Crystals of three elements, calculated band gap and volume per atom

For 9 crystals of three elements, the band gap and volume per atom were calculated with PBE+D3(BJ) using CP2K 2026.2. The results are given below.

| crystal | structure | band gap (eV) | volume per atom (Å³) |
|---|---|---|---|
| CaCdSn | P-62m | 0.00 | 26.149 |
| Sn4Te3S5 | Pm | 0.00 | 25.804 |
| In6PN5 | P3m1 | 0.00 | 17.352 |
| In3SbP2 | Imm2 | 0.00 | 28.727 |
| Ca3SbN | Pm-3m | 0.31 | 22.415 |
| Zn3HgSe4 | Pm | 0.43 | 24.335 |
| B3SbP2 | Imm2 | 0.63 | 13.322 |
| Ca2TeSe | P4/nmm | 1.50 | 28.430 |
| LaIO | P4/nmm | 3.68 | 25.952 |

Sorting by the volume per atom does not bring the band gap into any recognizable order.